The table lists the maximum atomic spin moment, mean nearest-neighbour distance, density and band gap of 9 crystals of 5 elements, all calculated with PBE in the unnamed code.

| crystal | structure | max. spin moment of an atom (μB) | mean nearest-neighbour distance (Å) | density (g/cm³) | band gap (eV) |
|---|---|---|---|---|---|
| Ti2TaMoCN3 | P3m1 | 0.3 | 2.185 | 8.486 | 0.0 |
| V4Co2Ni2SiGe3 | Fmm2 | 0.6 | 2.358 | 6.752 | 0.0 |
| Ba2Ca2TiRuO8 | Amm2 | 1.0 | 2.130 | 5.259 | 0.0 |
| In4Co5NiAgPd | Pmm2 | 1.4 | 2.566 | 8.304 | 0.0 |
| In4Co3Ni3AgPd | Pm | 1.5 | 2.559 | 8.324 | 0.0 |
| AlGaCo2Ag2O6 | Pmm2 | 2.4 | 2.003 | 6.230 | 0.0 |
| NaLiMgMn3O8 | R3m | 2.5 | 1.937 | 3.829 | 1.1 |
| MnFeCo2Ni2Pt2 | P4/mmm | 3.2 | 2.523 | 12.144 | 0.0 |
| SrCaNbFeO6 | F-43m | 3.7 | 2.149 | 4.898 | 0.0 |

The table shows a tendency for the mean nearest-neighbour distance to rise along with the density. Ti2TaMoCN3 and In4Co5NiAgPd go against this tendency. Ti2TaMoCN3 has the higher density (8.486 g/cm³ against 8.304 g/cm³), yet its mean nearest-neighbour distance, 2.185 Å, is smaller than that of In4Co5NiAgPd, 2.566 Å. With PBE, calculated volumes usually come out slightly too large, and densities correspondingly slightly too low.